Electron affinity and minimum direct gap of single layers

For 7 single layers we calculated the electron affinity and minimum direct gap with PBEsol, using CP2K, and the results are collected in the following table.

```
crystal  electron affinity (eV)  minimum direct gap (eV)
AlN                        2.06                     4.14
AlP                        3.30                     2.54
AlAs                       4.18                     2.12
AlSb                       4.64                     1.52
GeSe                       3.81                     0.90
ZnTe                       4.16                     0.82
Ta2NiO5                    5.64                     0.69
```

On the whole, the minimum direct gap goes down as the electron affinity goes up: where the electron affinity is larger, the minimum direct gap tends to be smaller. The tendency does not hold everywhere. Compare AlAs and GeSe: the electron affinity is 4.18 eV for AlAs and 3.81 eV for GeSe, while the minimum direct gap is 2.12 eV for AlAs and 0.90 eV for GeSe, so the minimum direct gap of AlAs is larger.

A similar exception appears for AlSb and ZnTe. Here the electron affinity of AlSb is larger, 4.64 eV against 4.16 eV for ZnTe, but the minimum direct gap of AlSb is larger: 1.52 eV compared with 0.82 eV. Averaged over the 4 crystals that contain aluminium, the electron affinity is 3.54 eV. For the rest it is 4.54 eV. The largest electron affinity belongs to Ta2NiO5 (5.64 eV). The smallest electron affinity belongs to AlN (2.06 eV).